### Computed values for films that contain antimony: surface energy and mean nearest-neighbour distance

Calculations with PET-OMAD-S in UPET gave the surface energy and mean nearest-neighbour distance of 14 films that contain antimony. The table below shows the results.

| crystal | crystal structure | film | surface energy (J/m²) | mean nearest-neighbour distance (Å) |
|---|---|---|---|---|
| Sn2SbBr(11-20) | P-6m2 | 6.4 Å | 0.4 | 2.916 |
| Zr2Sb(100) | I4/mmm | 6.1 Å | 1.6 | 2.892 |
| Al3Ga2Sb5(100) | C2 | 4.9 Å | 0.9 | 2.770 |
| AgSbTe2(11-20) | R-3m | 4.4 Å | 0.3 | 2.713 |
| Lu2Pt2BiSb(11-20) | R3m | 4.6 Å | 1.1 | 2.668 |
| AlSb(110) | zinc blende | 8.7 Å | 0.6 | 2.654 |
| AlInSbAs(11-20) | R3m | 7.8 Å | 0.4 | 2.640 |
| GaHgSbTe(11-20) | R3m | 4.4 Å | 0.3 | 2.638 |
| KSbS2(001) | C2/c | 14.6 Å | 0.2 | 2.608 |
| AlGa2Sb2As(11-20) | P3m1 | 6.4 Å | 0.6 | 2.547 |
| Ga3InSbAs3(010) | Cm | 4.2 Å | 0.5 | 2.465 |
| AlInSbP(11-20) | P3m1 | 6.5 Å | 0.6 | 2.460 |
| Ru2SbP(010) | Pmn2_1 | 6.5 Å | 1.4 | 2.444 |
| InBSbN(11-20) | P3m1 | 5.4 Å | 0.5 | 1.809 |

Among these crystals, the surface energy is highest for Zr2Sb(100) and lowest for KSbS2(001). The values are 1.6 J/m² and 0.2 J/m². The surface energy does not follow the mean nearest-neighbour distance in any clear way here.